This table gives computed work function and density of states near the Fermi level for 14 films with (100) faces that contain copper. The calculations used PBE as implemented in Quantum ESPRESSO 7.5.

```
crystal            crystal structure                    film  work function (eV)  DOS within 0.2 eV of the Fermi level (states/eV per atom)
Sr2CuO3(100)                    Immm                   7.1 Å               2.616                                                        0.3
CuAgAu2Sn2(100)                 Immm                   8.0 Å               4.375                                                        0.4
Al2Cu(100)                      C2/m                  13.4 Å               4.240                                                        0.4
LaCuSbO(100)                  P4/nmm                   8.2 Å               2.894                                                        0.4
ZnAl4Cu(100)                    I422                  12.4 Å               4.323                                                        0.4
Al5Cu5Ag3Ir2(100)                  –  8 Å, Ir at the surface               4.453                                                        0.4
AlCu3(100)                      Pmmn                   6.4 Å               4.735                                                        0.4
Al4CuRh(100)                    I422                  12.1 Å               4.265                                                        0.4
CuAu3Sn4(100)                   C2/m                   5.5 Å               4.533                                                        0.5
AlCu2IN2(100)                  I-4m2                   5.7 Å               5.019                                                        0.5
CuS2(100)                       Pnnm                   4.7 Å               5.215                                                        0.7
Ti5Al2Cu3(100)                     –  8 Å, Al at the surface               3.837                                                        0.9
TiAl2Cu(100)                    Imm2                   6.8 Å               3.887                                                        1.0
Ti5Cu3Ag2(100)                     –  8 Å, Ag at the surface               3.719                                                        1.1
```

In this set, the work function does not follow the density of states near the Fermi level in any clear way. CuS2(100) has the largest work function in the table, at 5.215 eV. Sr2CuO3(100) has the smallest, at 2.616 eV.